**Survey of crystals of three elements with respect to mean nearest-neighbour distance, density and bulk modulus**

Listed below are 11 crystals of three elements together with their mean nearest-neighbour distance, density and bulk modulus. Each value is the result of a BLYP calculation performed in SIESTA.

| crystal | structure | mean nearest-neighbour distance (Å) | density (g/cm³) | bulk modulus (GPa) |
|---|---|---|---|---|
| Cs2HI | P4/mbm | 3.34 | 3.59 | 10.4 |
| Cs2IF | P4/mbm | 3.18 | 3.97 | 12.1 |
| Li4CdP2 | R-3m | 2.55 | 2.36 | 30.3 |
| Al4AsP3 | R3m | 2.43 | 2.53 | 70.0 |
| TaNbC2 | P4/mmm | 2.27 | 10.60 | 286.6 |
| BaTiO3 | cubic perovskite | 2.21 | 5.73 | 147.9 |
| HfWO4 | P4/mmm | 2.18 | 10.82 | 249.0 |
| PbTiO3 | cubic perovskite | 2.17 | 7.79 | 167.8 |
| InHO | Fddd | 2.08 | 5.61 | 96.6 |
| Al2PN | P3m1 | 2.07 | 2.56 | 97.4 |
| AuHO | Fddd | 1.91 | 9.79 | 97.7 |

There is a general tendency for the bulk modulus to be higher in crystals with a higher density. Not every pair follows the trend, however. Cs2HI has a higher density than Li4CdP2, with 3.59 g/cm³ compared with 2.36 g/cm³, but its bulk modulus of 10.4 GPa is lower than the 30.3 GPa of Li4CdP2.